The table gives volume per atom, density and effective electron mass of 15 crystals of four elements. These are calculated values, obtained with r2SCAN in the unnamed code. Mean atomic mass comes from the chemical formula, not from the calculations.

```
crystal,structure,volume per atom (Å³),density (g/cm³),electron mass (mₑ),mean atomic mass (u)
ScAlCu2O4,P-3m1,11.31,4.8,0.63,33
Mg4ZrHfO8,C2/m,11.77,5.0,1.20,35
In2SiGeO7,Cm,12.45,5.4,0.32,40
Sc3GaIn2N6,C2/m,11.53,6.2,0.13,43
Li2BiSbO6,P4/m,11.93,6.1,0.31,44
MgZnCd2O4,Amm2,13.88,5.7,0.17,47
YGaIn2O6,P-6m2,13.11,6.1,0.25,48
SrTi2PbO6,Amm2,12.27,6.6,0.80,49
AlGaInP3,P3m1,22.12,3.8,0.15,51
Al3In2AsP4,R3m,23.00,3.7,0.35,51
RbLiTa2O6,R32,12.47,7.3,0.49,55
SrCaHf2O6,Fm-3m,13.79,7.0,0.51,58
BaSrHf2O6,Imm2,14.15,8.0,0.60,68
Si2GePb3C6,P31m,14.38,7.9,0.13,69
ZnCd4Te4Se,R3m,32.56,5.6,0.10,110
```

- The trend is positive. Crystals whose volume per atom is larger usually show a higher mean atomic mass.
- The trend fails for MgZnCd2O4 and RbLiTa2O6. Of the two, MgZnCd2O4 has the larger volume per atom, at 13.88 Å³ against 12.47 Å³. Yet its mean atomic mass of 47 u is lower than the 55 u of RbLiTa2O6.
- The volume per atom ranges from 11.31 Å³ for ScAlCu2O4 to 32.56 Å³ for ZnCd4Te4Se.
- The 10 crystals that contain oxygen have a mean volume per atom of 12.71 Å³. The others average 20.72 Å³.